Minimum direct gap and electron affinity of films that contain beryllium

This table collects calculated values for 12 films that contain beryllium. The properties shown are minimum direct gap and electron affinity, and every value comes from PBEsol calculations in the unnamed plane-wave code.

```
crystal            crystal structure                     film  minimum direct gap (eV)  electron affinity (eV)
ZnBeS2(11-20)                    R3m                    5.4 Å                      2.3                    4.02
MgBe2As2(11-20)                P-3m1                    3.8 Å                      1.8                    3.57
Zn4BeTe2Se3(100)                Imm2                    6.1 Å                      1.7                    3.99
Be5Sn5As4P6(110)                   –  10 Å, As at the surface                      0.4                    4.69
MgZnBeP2(11-20)                    –   8 Å, Be at the surface                      1.2                    3.74
Na2Be2O3(001)                 P2_1/c                    9.8 Å                      3.2                    1.61
BeTe(110)                zinc blende                    5.9 Å                      1.7                    4.39
Be2CdHgS4(11-20)                P3m1                    3.7 Å                      2.4                    3.70
BeSnP2(110)                    I-42d                    7.6 Å                      1.1                    4.65
BeO(110)                    P4_2/mnm                   14.7 Å                      5.5                    1.69
BeCdHgSe3(11-20)                P3m1                    4.1 Å                      2.0                    3.90
ZnBe2CdTe3Se(010)                 Cm                    8.2 Å                      2.2                    3.42
```

In this table, a larger electron affinity mostly comes with a smaller minimum direct gap. We should read this as a tendency, since not every pair of crystals follows it. One exception is given by ZnBeS2(11-20) and MgBe2As2(11-20), with values of electron affinity of 4.02 eV and 3.57 eV and values of minimum direct gap of 2.3 eV and 1.8 eV. Here the crystal with the larger electron affinity, ZnBeS2(11-20), has the larger minimum direct gap. On average, the electron affinity is 4.36 eV for the 3 crystals that contain phosphorus and 3.37 eV for all the others. The crystal with the largest electron affinity is Be5Sn5As4P6(110) (4.69 eV), and the one with the smallest electron affinity is Na2Be2O3(001) (1.61 eV).